### Computed mean nearest-neighbour distance, electron affinity and band gap for a set of films that contain arsenic

Listed below are 13 films that contain arsenic with their mean nearest-neighbour distance, electron affinity and band gap, as obtained from r2SCAN calculations in VASP 6.6.1.

| crystal | crystal structure | film | mean nearest-neighbour distance (Å) | electron affinity (eV) | band gap (eV) |
|---|---|---|---|---|---|
| Ga5As3P2(100) | Imm2 | 5.9 Å | 2.3762 | 4.83 | 0.577 |
| MgSiAs2(110) | I-42d | 6.3 Å | 2.3762 | 4.65 | 0.606 |
| B5SbAs4(11-20) | R3m | 6.9 Å | 2.0492 | 4.68 | 0.633 |
| Ga4CdAs4S(11-20) | R3m | 6.0 Å | 2.4120 | 4.57 | 0.832 |
| AlTlAsP(11-20) | P3m1 | 10.3 Å | 2.4496 | 4.28 | 0.841 |
| GaIn4As5(100) | I-4 | 19.0 Å | 2.5811 | 3.82 | 0.959 |
| AlGaInAs3(010) | Imm2 | 10.3 Å | 2.4794 | 4.15 | 1.061 |
| GaInAs2(100) | Pmn2_1 | 12.4 Å | 2.4859 | 3.97 | 1.249 |
| Al2GaAs2P(010) | Imm2 | 17.8 Å | 2.3918 | 4.18 | 1.343 |
| AlIn2As3(100) | I-4m2 | 8.4 Å | 2.5369 | 3.88 | 1.366 |
| AlAs(110) | zinc blende | 8.1 Å | 2.4286 | 4.14 | 1.520 |
| Ga2In3As3P2(11-20) | R3m | 4.1 Å | 2.4385 | 3.55 | 1.969 |
| InAs(11-20) | wurtzite | 4.3 Å | 2.5867 | 3.47 | 2.078 |

Crystals with a larger mean nearest-neighbour distance tend to have a smaller electron affinity. One deviation is found for GaInAs2(100) and Ga2In3As3P2(11-20). The mean nearest-neighbour distance is 2.4859 Å for GaInAs2(100) and 2.4385 Å for Ga2In3As3P2(11-20), while the electron affinity is 3.97 eV and 3.55 eV, so the electron affinity of GaInAs2(100) is larger despite its larger mean nearest-neighbour distance. A further exception is found for AlTlAsP(11-20) and AlAs(110): the mean nearest-neighbour distance of AlTlAsP(11-20) is larger (2.4496 Å against 2.4286 Å), yet its electron affinity is larger (4.28 eV against 4.14 eV).